## Mean nearest-neighbour distance, band gap and density across crystals that contain tellurium

For 7 crystals that contain tellurium, mean nearest-neighbour distance, band gap and density were calculated with vdW-DF in SIESTA and are tabulated below.

| crystal | structure | mean nearest-neighbour distance (Å) | band gap (eV) | density (g/cm³) |
|---|---|---|---|---|
| Ag2Au2TeSe | Amm2 | 2.69 | 0.000 | 8.2 |
| NaAuTe | P6_3/mmc | 3.02 | 0.000 | 6.8 |
| Nb3Te4 | P6_3/m | 2.87 | 0.000 | 6.7 |
| Na2Au2TeSe | Amm2 | 2.88 | 0.000 | 6.6 |
| Cd5TeSeS3 | Imm2 | 2.65 | 0.413 | 4.8 |
| MgCdTe2 | P3m1 | 2.86 | 1.266 | 4.5 |
| Rb2TeBr6 | Fm-3m | 3.02 | 1.845 | 3.9 |

Ag2Au2TeSe has the highest density (8.2 g/cm³), Rb2TeBr6 the lowest (3.9 g/cm³). Band gap and density tend to move in opposite directions across the table. The 3 crystals that contain gold have a mean density of 7.2 g/cm³, against 5.0 g/cm³ for the rest. Some of these crystals exist only on paper, and calculations of this kind do not show whether all can be made.